## Lattice parameter a, density and formation energy of crystals of space group P-6m2 that contain cadmium

The table gives calculated values for 6 crystals of space group P-6m2 that contain cadmium. It shows the lattice parameter a, density and formation energy. We used PW91 in SIESTA for all of them.

| crystal | a (Å) | density (g/cm³) | formation energy (eV/atom) |
|---|---|---|---|
| MgCdAsCl | 4.65 | 3.870 | -0.735 |
| ZnCdAsCl | 4.65 | 4.637 | -0.304 |
| CaCdAsCl | 4.73 | 3.718 | -1.172 |
| Y2Al3Cd3 | 5.06 | 4.995 | 0.026 |
| Sr2Cd5Pt5 | 5.68 | 11.062 | -0.531 |
| Sr2Cd5Pd5 | 5.71 | 8.119 | -0.497 |

3 crystals in the table contain chlorine. Their mean lattice parameter a is 4.68 Å. The other crystals have a mean lattice parameter a of 5.48 Å. There is a trend in the table. Crystals with a higher density tend to have a larger lattice parameter a. ZnCdAsCl does not fit the trend when compared with CaCdAsCl. It has the higher density of the two (4.637 g/cm³ and 3.718 g/cm³). However, its lattice parameter a is smaller (4.65 Å and 4.73 Å).